Using VASP 6.6.1 with PBE, the formation energy and volume per atom were calculated for each of 12 crystals of space group C2/m, and the table records the results. Volumes calculated with PBE are usually slightly larger than measured, and the densities are correspondingly slightly too low.

| crystal | formation energy (eV/atom) | volume per atom (Å³) |
|---|---|---|
| Mg5HgO6 | -2.204 | 10.6 |
| ZrTa4C5 | -0.722 | 11.5 |
| Hf6CN5 | -1.663 | 11.8 |
| Sc4InN5 | -1.444 | 11.8 |
| HfNb3O8 | -2.750 | 12.2 |
| Y2Ga3Fe14C2 | -0.150 | 12.8 |
| Pr2Cr2Co15 | 0.022 | 13.0 |
| Co4RuSi10 | -0.422 | 13.2 |
| Tm2Cr5Be2B2 | 0.089 | 13.3 |
| Nb2V2WMo | -0.062 | 16.3 |
| AuSbS2 | 0.002 | 22.0 |
| SiGeSn2 | 0.096 | 28.6 |

On the whole, the formation energy was higher where the volume per atom was larger. One exception was HfNb3O8. Its volume per atom of 12.2 Å³ was larger than the 11.5 Å³ of ZrTa4C5, but its formation energy of -2.750 eV/atom was lower than the -0.722 eV/atom of ZrTa4C5. At one end of the range stood SiGeSn2, with a volume per atom of 28.6 Å³, the largest volume per atom in the table. At the other end stood Mg5HgO6, with 10.6 Å³.